Calculated values of maximum zone-centre phonon frequency without LO shift, minimum optical phonon frequency and volume per atom: crystals that contain ruthenium

Listed here are 10 crystals that contain ruthenium together with their maximum zone-centre phonon frequency without LO shift, minimum optical phonon frequency and volume per atom, as calculated in SIESTA at the LDA level.

```
crystal     structure  max. phonon at Γ, no LO shift (cm⁻¹)  min. optical phonon at Γ (cm⁻¹)  volume per atom (Å³)
TaAlRu2       Heusler                                   309                              174                  14.1
RuSi2        fluorite                                   279                              271                  14.8
AlRu2W        Heusler                                   325                              146                  13.8
RuMo          WC type                                   173                              147                  14.1
Al4Co2PtRu       Cmmm                                   447                              120                  12.2
Ru3W             Pmmm                                   213                               88                  13.8
Al2NiRu        P4/mmm                                   398                              174                  12.2
Al2Ru            Fddd                                   481                              133                  13.4
Ga2Ru          P4/mmm                                   287                              124                  16.3
NiRuSi4        P4/mmm                                   408                              132                  13.7
```

In terms of maximum zone-centre phonon frequency without LO shift, Al2Ru comes top with 481 cm⁻¹ and RuMo bottom with 173 cm⁻¹. Crystals with a larger volume per atom generally have a lower maximum zone-centre phonon frequency without LO shift, though not without exception. Ga2Ru and RuMo run against this trend. The volume per atom of Ga2Ru is larger (16.3 Å³ versus 14.1 Å³), while its maximum zone-centre phonon frequency without LO shift is higher (287 cm⁻¹ versus 173 cm⁻¹). Comparing TaAlRu2 with Ru3W gives a further exception. Although the volume per atom is larger for TaAlRu2 (14.1 Å³) than for Ru3W (13.8 Å³), the maximum zone-centre phonon frequency without LO shift of TaAlRu2 (309 cm⁻¹) is higher than that of Ru3W (213 cm⁻¹). Crystals that contain aluminium, of which there are 5, have a mean maximum zone-centre phonon frequency without LO shift of 392 cm⁻¹. The rest average 272 cm⁻¹.